Density of states near the Fermi level and work function for a set of films with (11-20) faces

Below are density of states near the Fermi level and work function for 6 films with (11-20) faces, as obtained from calculations with PBE+D3(BJ) in CP2K. The geometries were taken from a previous relaxation with PBE.

| crystal | crystal structure | film | DOS within 0.2 eV of the Fermi level (states/eV per atom) | work function (eV) |
|---|---|---|---|---|
| K2Ge2CS(11-20) | P3m1 | 5.2 Å | 0.2 | 1.480 |
| In2BSb2P(11-20) | P3m1 | 6.3 Å | 0.3 | 4.098 |
| MgB2(11-20) | P6/mmm | 6.2 Å | 0.3 | 4.362 |
| Si2GeC(11-20) | P3m1 | 5.2 Å | 0.5 | 5.066 |
| Si3C(11-20) | P3m1 | 5.1 Å | 0.5 | 5.314 |
| AuSbTe2(11-20) | R3m | 8.3 Å | 0.6 | 5.040 |

Where the density of states near the Fermi level is higher, the work function is usually larger too. The tendency does not hold for AuSbTe2(11-20) compared with Si3C(11-20). With density of states near the Fermi level values of 0.6 states/eV per atom and 0.5 states/eV per atom, their work functions are 5.040 eV and 5.314 eV, so the work function of AuSbTe2(11-20) is smaller. Of all entries, AuSbTe2(11-20) shows the highest density of states near the Fermi level (0.6 states/eV per atom) and K2Ge2CS(11-20) the lowest (0.2 states/eV per atom).